# Crystals of space group I-42m: shear modulus, bulk modulus and minimum direct gap

VASP calculations with HSE06 supplied the shear modulus, bulk modulus and minimum direct gap of the 8 crystals of space group I-42m tabulated below.

```
crystal     shear modulus (GPa)  bulk modulus (GPa)  minimum direct gap (eV)
AlCd2AgS4                 20.26                62.3                     2.54
AlCd2AgSe4                17.76                53.2                     1.86
Al4CSN2                   98.27               160.9                     1.92
Ga2CdSiAs4                41.87                70.5                     1.18
Al4SeCN2                  93.83               151.4                     1.37
Mg2AlAgSe4                18.35                52.9                     2.92
AlCd2AgTe4                16.03                42.0                     1.76
Al4CN2O                  109.29               189.6                     3.61
```

Sorting the table by shear modulus does not bring the minimum direct gaps into any clear order. Between Ga2CdSiAs4, at 1.18 eV, and Al4CN2O, at 3.61 eV, lie all other minimum direct gaps of the table. Replacing one element by the next in its group lowers the minimum direct gap at each step: AlCd2AgS4 2.54 eV, AlCd2AgSe4 1.86 eV, AlCd2AgTe4 1.76 eV.